# A look at maximum zone-centre phonon frequency without LO shift, density and minimum optical phonon frequency across crystals that contain platinum

Below you'll find the maximum zone-centre phonon frequency without LO shift, density and minimum optical phonon frequency of 7 crystals that contain platinum. Everything was calculated in MACE at the MACE-MPA-0 level.

```
crystal     structure  max. phonon at Γ, no LO shift (cm⁻¹)  density (g/cm³)  min. optical phonon at Γ (cm⁻¹)
Ti2PdPtSi2     Pmn2_1                                374.23             8.40                               84
FeNi2Pt          P3m1                                261.73            11.95                               75
Fe3Co3PtW       P-4m2                                218.04            12.24                               88
GaCo2Pt2Ge      P-6m2                                214.54            12.93                               29
ScVPt2           Amm2                                210.86            12.19                               60
FeNiPt2          Pmmm                                207.26            15.25                               82
FePd2Pt       Heusler                                165.86            12.68                              114
```

Crystals with a higher density mostly have a lower maximum zone-centre phonon frequency without LO shift. Fe3Co3PtW and ScVPt2 don't follow the trend. The density of Fe3Co3PtW is 12.24 g/cm³, that of ScVPt2 12.19 g/cm³, yet Fe3Co3PtW has the higher maximum zone-centre phonon frequency without LO shift: 218.04 cm⁻¹ against 210.86 cm⁻¹. If you split off the 4 crystals that contain iron, their average density is 13.03 g/cm³, compared with 11.17 g/cm³ for the others.